# Work function, density of states near the Fermi level and maximum atomic spin moment for a set of films with (110) faces that contain iron

The table lists the work function, density of states near the Fermi level and maximum atomic spin moment of 18 films with (110) faces that contain iron, calculated with PBE in SIESTA.

```
crystal,crystal structure,film,work function (eV),DOS within 0.2 eV of the Fermi level (states/eV per atom),max. spin moment of an atom (μB)
Fe2Ni3(110),I4/mmm,7.1 Å,4.3,1.10,3.012
Fe3Si(110),Fm-3m,9.9 Å,4.5,0.89,2.691
Fe2Ni(110),I4/mmm,3.5 Å,4.2,1.14,2.943
AlFe(110),CsCl type,6.0 Å,4.5,1.30,2.054
BeFeNi2(110),P4/mmm,3.6 Å,4.6,0.88,2.999
FeCu3(110),P4/mmm,7.2 Å,4.3,0.60,2.986
FeCo4(110),I4/mmm,7.1 Å,4.1,1.15,2.967
Mg2Fe3Rh5(110),–,"11 Å, Mg at the surface",3.8,0.57,3.291
FeCo2Ge(110),Heusler,4.1 Å,4.4,0.96,3.011
FeCo2Pd(110),P4mm,7.5 Å,4.3,0.93,3.046
Fe4Ni(110),I4/m,9.0 Å,3.5,1.09,3.142
Fe(110),bcc,12.0 Å,4.5,1.08,2.679
Ta5Fe4Ni6(110),–,"11 Å, Fe at the surface",4.6,0.88,2.148
MnFe2Ni(110),Pmmm,4.1 Å,3.8,1.15,3.869
Fe3CoNi2(110),Pmmm,8.2 Å,4.7,1.03,2.933
FeNiPtMo(110),P4mm,3.8 Å,4.5,0.93,3.079
Fe3C2(110),I4/mmm,4.0 Å,4.7,0.66,2.268
Fe2CoPd(110),P4/mmm,5.8 Å,4.4,0.72,3.121
```

The data show a general trend of work function falling with increasing maximum atomic spin moment. FeNiPtMo(110) deviates from this trend: its maximum atomic spin moment (3.079 μB) exceeds that of Fe2Ni(110) (2.943 μB), yet its work function (4.5 eV) is larger than that of Fe2Ni(110) (4.2 eV).